### Defect formation energy, outward shift of the neighbours and maximum gap near the Fermi level in point defects in crystals that contain cadmium

For 13 point defects in crystals that contain cadmium, defect formation energy, outward shift of the neighbours and maximum gap near the Fermi level were calculated with PBEsol, using Quantum ESPRESSO. The results are collected below.

\begin{tabular}{lrrrrr}
\hline
crystal & crystal structure & defect & defect formation energy (eV) & mean outward shift of neighbours (Å) & max. gap near the Fermi level (eV) \\
\hline
ZrCdN2 & R-3m & Cd-on-Zr antisite, cell of 28 atoms & 7.366 & 0.2 & 1.827 \\
CdZnS2 & R3m & Zn-on-S antisite (next to 3 Cd and 1 Zn), cell of 28 atoms & 3.940 & -0.1 & 1.345 \\
CdP2 & Pna2\_1 & Cd vacancy, cell of 23 atoms & 2.370 & -0.2 & 1.220 \\
MgZnCdO3 & P3m1 & O vacancy (next to 3 Cd and 3 Zn), cell of 23 atoms & 3.304 & 0.0 & 0.897 \\
Zn5CdO6 & R3 & O vacancy (site 2 of 4), cell of 23 atoms & 3.184 & -0.2 & 0.870 \\
Mg2ZnCdO4 & P4/mmm & Mg vacancy, cell of 31 atoms & 5.652 & 0.2 & 0.774 \\
Mg3CdH5F3 & Amm2 & H vacancy (site 2 of 2), cell of 23 atoms & 1.132 & 0.0 & 0.738 \\
CaCdO2 & P4/mmm & O vacancy (next to 4 Ca and 2 Cd), cell of 31 atoms & 4.573 & 0.0 & 0.588 \\
Ca2MgCdI2N2 & Cmm2 & Mg-on-Cd antisite, cell of 32 atoms & -1.279 & -0.2 & 0.582 \\
Cd2HgS3 & I-4m2 & S-on-Hg antisite, +1\% biaxial strain in the (001) plane, cell of 30 atoms & 2.204 & 0.0 & 0.567 \\
Cd5HgS6 & P3m1 & Hg-on-Cd antisite (site 4 of 5), cell of 36 atoms & 0.924 & 0.0 & 0.512 \\
Cd3Hg2Te3Se2 & R3m & Se vacancy (next to 1 Cd and 3 Hg), cell of 29 atoms & 1.449 & 0.1 & 0.370 \\
Cd2HgTe3 & I-4m2 & Hg vacancy, cell of 29 atoms & 1.790 & -0.3 & 0.350 \\
\hline
\end{tabular}

The Cd-on-Zr antisite in ZrCdN2 has the largest maximum gap near the Fermi level in the table (1.827 eV), and the Hg vacancy in Cd2HgTe3 has the smallest maximum gap near the Fermi level (0.350 eV). A higher defect formation energy tends to come with a larger maximum gap near the Fermi level. The trend does not always hold. The O vacancy in CaCdO2 has a higher defect formation energy than the Cd vacancy in CdP2 (4.573 eV against 2.370 eV), yet its maximum gap near the Fermi level is smaller: 0.588 eV compared with 1.220 eV. Only neutral defects are considered, and the reference for exchanged atoms is the pure elements.